None of the values in this table are measured. The maximum atomic spin moment and maximum gap near the Fermi level of these 8 point defects in crystals that contain boron come from HSE06 calculations carried out in VASP. The crystal structures were relaxed beforehand with a different method, r2SCAN.

| crystal | crystal structure | defect | max. spin moment of an atom (μB) | max. gap near the Fermi level (eV) |
|---|---|---|---|---|
| BPO4 | I-4 | B vacancy, cell of 29 atoms | 0.6 | 6.22 |
| RhBO3 | R-3c | Ru-doped, cell of 40 atoms | 0.9 | 2.44 |
| GaBN2 | P3m1 | B vacancy, cell of 35 atoms | 0.5 | 2.83 |
| GaBSb2 | P-4m2 | B interstitial, cell of 33 atoms | 0.1 | 0.35 |
| KZn2BBr2O3 | R32 | B vacancy, cell of 35 atoms | 0.8 | 2.69 |
| B6O | R-3m | 25% N | 0.4 | 1.46 |
| BN | wurtzite | Se-doped, cell of 48 atoms | 0.4 | 1.82 |
| B | R-3m | Be-doped, cell of 48 atoms | 0.3 | 1.06 |

The maximum gap near the Fermi level runs from 0.35 eV for the B interstitial in GaBSb2 up to 6.22 eV for the B vacancy in BPO4. On the whole, maximum atomic spin moment and maximum gap near the Fermi level move in the same direction here. Crystals with a larger maximum atomic spin moment mostly show a larger maximum gap near the Fermi level.

A counterexample is Ru-doped RhBO3, which has a larger maximum atomic spin moment than the B vacancy in BPO4 (0.9 μB against 0.6 μB) and still a maximum gap near the Fermi level that is smaller (2.44 eV against 6.22 eV). It helps to group the crystals. Those that contain oxygen, 4 in all, have a mean maximum gap near the Fermi level of 3.20 eV, while the others come to 1.52 eV.